Computed volume per atom and band gap of crystals that contain sulfur

The following volume per atom and band gap values were obtained from VASP calculations with PBEsol. The set comprised 9 crystals that contain sulfur.

| crystal | structure | volume per atom (Å³) | band gap (eV) |
|---|---|---|---|
| Nb3CS2 | P-3m1 | 14.0 | 0.00 |
| Cu2HgGeS4 | Ama2 | 19.8 | 0.00 |
| Al8SiCS2N4 | Amm2 | 13.8 | 0.00 |
| MoS2O9 | Cmmm | 11.4 | 0.00 |
| Zn4HgSe2S3 | Cm | 21.6 | 0.18 |
| NaNbSO2 | P4/mmm | 15.2 | 0.87 |
| MgSc4CdS8 | F-43m | 21.5 | 1.09 |
| Cd2PbS3 | Imm2 | 27.7 | 1.72 |
| Ca2SeS | P-4m2 | 32.3 | 2.99 |

The largest volume per atom in the table belonged to Ca2SeS, at 32.3 Å³, and the smallest to MoS2O9, at 11.4 Å³. Crystals with a larger volume per atom generally had a larger band gap as well. Cu2HgGeS4 and NaNbSO2 went against this trend. Cu2HgGeS4 had the larger volume per atom of the two (19.8 Å³ against 15.2 Å³), yet its band gap was smaller: 0.00 eV against 0.87 eV. These calculations did not establish whether every crystal listed could be made. Some of them existed only on paper.